# Crystals that contain molybdenum: calculated densities of states near the Fermi level

Using Quantum ESPRESSO 7.5 at the LDA level, I obtained the densities of states near the Fermi level for 11 crystals that contain molybdenum, as tabulated below. For the crystal structures, I relied on a prior relaxation performed with PBE+D3(BJ). Unlike the other columns, the mean atomic mass requires no calculation and is derived from the formula alone. Calculations of this type leave open whether each crystal can be made. Several of them are known only on paper.

```json
[
  {"crystal": "TaMoSe4 (Cm)", "mean atomic mass (u)": 98.8, "DOS within 0.2 eV of the Fermi level (states/eV per atom)": 0.537},
  {"crystal": "TaMoI2N2 (P-6m2)", "mean atomic mass (u)": 93.1, "DOS within 0.2 eV of the Fermi level (states/eV per atom)": 0.705},
  {"crystal": "TiMoTe2Se2 (P-6m2)", "mean atomic mass (u)": 92.8, "DOS within 0.2 eV of the Fermi level (states/eV per atom)": 0.492},
  {"crystal": "ReMoSe3S (P3m1)", "mean atomic mass (u)": 91.9, "DOS within 0.2 eV of the Fermi level (states/eV per atom)": 0.581},
  {"crystal": "NbMoSe4 (P-6m2)", "mean atomic mass (u)": 84.1, "DOS within 0.2 eV of the Fermi level (states/eV per atom)": 0.471},
  {"crystal": "MoSnSe3S (P3m1)", "mean atomic mass (u)": 80.6, "DOS within 0.2 eV of the Fermi level (states/eV per atom)": 0.364},
  {"crystal": "MoSnSe2S2 (P3m1)", "mean atomic mass (u)": 72.8, "DOS within 0.2 eV of the Fermi level (states/eV per atom)": 0.271},
  {"crystal": "ReMoS4 (Cm)", "mean atomic mass (u)": 68.4, "DOS within 0.2 eV of the Fermi level (states/eV per atom)": 0.432},
  {"crystal": "MoSnSeS3 (P3m1)", "mean atomic mass (u)": 65.0, "DOS within 0.2 eV of the Fermi level (states/eV per atom)": 0.300},
  {"crystal": "VMoSe2S2 (P3m1)", "mean atomic mass (u)": 61.5, "DOS within 0.2 eV of the Fermi level (states/eV per atom)": 0.546},
  {"crystal": "TiMoS4 (Cm)", "mean atomic mass (u)": 45.3, "DOS within 0.2 eV of the Fermi level (states/eV per atom)": 0.587}
]
```

I find the highest density of states near the Fermi level for TaMoI2N2 and the lowest for MoSnSe2S2, at 0.705 states/eV per atom and 0.271 states/eV per atom respectively. In these data, knowing the density of states near the Fermi level of a crystal says little about its mean atomic mass.

The mean density of states near the Fermi level is 0.312 states/eV per atom for the 3 crystals that contain tin and 0.544 states/eV per atom for those that do not. A nearly identical density of states near the Fermi level (0.537 states/eV per atom for TaMoSe4, 0.546 states/eV per atom for VMoSe2S2) does not imply a similar mean atomic mass: the values are 98.8 u and 61.5 u.